# A computational survey of work function and surface energy in films that contain titanium

Using PBEsol within Quantum ESPRESSO, we calculated the work function and surface energy of 8 films that contain titanium. The results are collected in the table.

| crystal | crystal structure | film | work function (eV) | surface energy (J/m²) |
|---|---|---|---|---|
| NaLiTi2O4(010) | C2/m | 5.8 Å | 2.494 | 1.46 |
| ZrTiSi2(100) | Pmn2_1 | 9.2 Å | 3.740 | 2.09 |
| Ti2ZnSi(110) | Pmmm | 8.9 Å | 4.583 | 1.85 |
| TiSi2(010) | Fddd | 8.2 Å | 4.570 | 2.16 |
| Ti2VCN2(11-20) | P3m1 | 4.4 Å | 3.747 | 3.22 |
| Ti2InN3(10-10) | P-3m1 | 8.0 Å | 3.752 | 1.67 |
| TiRuGe(001) | P4/nmm | 12.1 Å | 3.916 | 1.04 |
| TiFe2Si(110) | Heusler | 9.9 Å | 4.522 | 2.97 |

The present results reveal no clear association between surface energy and work function. Crystals that contain silicon, 4 in number, show a mean work function of 4.354 eV, whereas the others show a mean of 3.477 eV. Of all entries, Ti2ZnSi(110) shows the largest work function, 4.583 eV, whereas the work function of NaLiTi2O4(010), 2.494 eV, is the smallest.